Change in volume per atom and distance to the site's neighbours calculated for phosphorus-doped crystals that contain selenium

Below are the calculated change in volume per atom and distance to the site's neighbours of 17 phosphorus-doped crystals that contain selenium. All values come from PBE+D3(BJ) calculations in VASP.

```json
[
  {"crystal": "TaMoTe2Se2", "crystal structure": "Cm", "defect": "P-doped, cell of 24 atoms", "change in volume (%)": -0.839, "mean distance to neighbours (Å)": 2.424},
  {"crystal": "InSb3Te4Se2", "crystal structure": "P1", "defect": "P-doped, cell of 30 atoms", "change in volume (%)": -1.494, "mean distance to neighbours (Å)": 2.630},
  {"crystal": "PtSnSe3S", "crystal structure": "P3m1", "defect": "P-doped, cell of 24 atoms", "change in volume (%)": -2.360, "mean distance to neighbours (Å)": 2.611},
  {"crystal": "Ga4Te3Se", "crystal structure": "P3m1", "defect": "P-doped, cell of 32 atoms", "change in volume (%)": -3.083, "mean distance to neighbours (Å)": 2.349},
  {"crystal": "TiSn2SeS5", "crystal structure": "P3m1", "defect": "P-doped, cell of 36 atoms", "change in volume (%)": -0.363, "mean distance to neighbours (Å)": 2.590},
  {"crystal": "NbWTe2Se2", "crystal structure": "P3m1", "defect": "P-doped, cell of 24 atoms", "change in volume (%)": -0.198, "mean distance to neighbours (Å)": 2.425},
  {"crystal": "SnSeS", "crystal structure": "P2_1/m", "defect": "P-doped, cell of 24 atoms", "change in volume (%)": -3.071, "mean distance to neighbours (Å)": 2.618},
  {"crystal": "Mo4Se7S", "crystal structure": "P3m1", "defect": "P-doped, cell of 36 atoms", "change in volume (%)": -1.217, "mean distance to neighbours (Å)": 2.412},
  {"crystal": "WSnSeS3", "crystal structure": "P3m1", "defect": "P-doped, cell of 24 atoms", "change in volume (%)": -1.613, "mean distance to neighbours (Å)": 2.454},
  {"crystal": "PtSe2", "crystal structure": "CdI2 type", "defect": "P-doped, −1.5% biaxial strain in the (0001) plane, cell of 27 atoms", "change in volume (%)": -1.283, "mean distance to neighbours (Å)": 2.403},
  {"crystal": "HfSe2", "crystal structure": "CdI2 type", "defect": "P-doped, −1.5% biaxial strain in the (0001) plane, cell of 27 atoms", "change in volume (%)": -0.603, "mean distance to neighbours (Å)": 2.523},
  {"crystal": "HfSeS", "crystal structure": "P-3m1", "defect": "P-doped, cell of 24 atoms", "change in volume (%)": -1.255, "mean distance to neighbours (Å)": 2.534},
  {"crystal": "InSe", "crystal structure": "R3m", "defect": "P-doped, cell of 28 atoms", "change in volume (%)": -1.109, "mean distance to neighbours (Å)": 2.526},
  {"crystal": "TaMoSe2S2", "crystal structure": "P3m1", "defect": "P-doped, −1.5% biaxial strain in the (0001) plane, cell of 24 atoms", "change in volume (%)": -1.178, "mean distance to neighbours (Å)": 2.407},
  {"crystal": "AuSe", "crystal structure": "C2/m", "defect": "P-doped, cell of 36 atoms", "change in volume (%)": -2.191, "mean distance to neighbours (Å)": 2.403},
  {"crystal": "Sb4Te5Se", "crystal structure": "P2/m", "defect": "P-doped, cell of 40 atoms", "change in volume (%)": -1.376, "mean distance to neighbours (Å)": 2.879},
  {"crystal": "Sn4Se5S3", "crystal structure": "Pm", "defect": "P-doped, cell of 24 atoms", "change in volume (%)": -2.880, "mean distance to neighbours (Å)": 2.632}
]
```

For these crystals, the distance to the site's neighbours and the change in volume per atom appear unrelated. A mean distance to the site's neighbours of 2.414 Å is found for the 3 crystals that contain molybdenum, against 2.541 Å for the remaining ones.